Films with (010) faces and their calculated surface energy and work function

For this numerical experiment the surface energy and work function of 11 films with (010) faces were calculated with PBEsol, using GPAW 26.7.0, and the results are collected in the following table.

```
crystal	crystal structure	film	surface energy (J/m²)	work function (eV)
ZrTiN2(010)	Pmmn	8.8 Å	1.54	2.484
Hf3Ti2C5(010)	Immm	4.5 Å	1.99	3.380
TiCoMo(010)	Ima2	8.8 Å	2.91	3.765
TiB(010)	Pnma	9.1 Å	3.48	3.918
Tl2BiSbSe4(010)	C2/m	6.3 Å	0.54	4.273
TaWSi4(010)	Cmmm	12.0 Å	2.48	4.353
Pd2SiGe(010)	Pmc2_1	12.3 Å	1.77	4.360
TiCoSi(010)	Pnma	3.7 Å	2.58	4.495
CuAg2Sn(010)	P2_1/m	4.6 Å	0.87	4.515
NaO2(010)	Pnnm	11.1 Å	0.36	4.784
CoPtSi2(010)	Pmc2_1	17.7 Å	2.34	4.789
```

Across this table, the surface energy and the work function show no clear relation to each other. The work function spans a range from 2.484 eV for ZrTiN2(010) up to 4.789 eV for CoPtSi2(010).